### Calculated values: band gaps of crystals that contain tellurium

This table covers 15 crystals that contain tellurium. Their band gaps were obtained from calculations with PBE in Quantum ESPRESSO. Before these calculations, the structures had been relaxed using PBEsol. Unlike the other columns, the mean atomic mass derives from the formula rather than from the calculations.

```
crystal       structure  band gap (eV)  mean atomic mass (u)
CuAsTe2           P-4m2           0.00                    98
VPt2Te2Se4         C2/m           0.00                   112
HgTe           wurtzite           0.00                   164
GeSb2Te2Se2        Imm2           0.00                   104
Hg4TeSeS2         P-4m2           0.00                   134
Sn4Te2SeS          P2/m           0.00                   105
Ge4Sn3Te3Se4        R3m           0.21                    96
Bi2TeCl2O         P-4m2           0.36                   105
Ta2Te2Se9          Fdd2           0.38                   102
Zn4TeSe3           P3m1           0.60                    78
B2Te5              I4/m           0.63                    94
NaPTeSe             R3m           0.69                    65
BaTe          rock salt           1.51                   132
Pb2TeSeO6            Pm           2.54                    72
K3TeF             Pm-3m           2.59                    53
```

On the whole, the mean atomic mass falls as the band gap rises, though the trend admits exceptions. BaTe has a larger band gap than CuAsTe2 (1.51 eV against 0.00 eV), yet its mean atomic mass is higher, at 132 u against 98 u.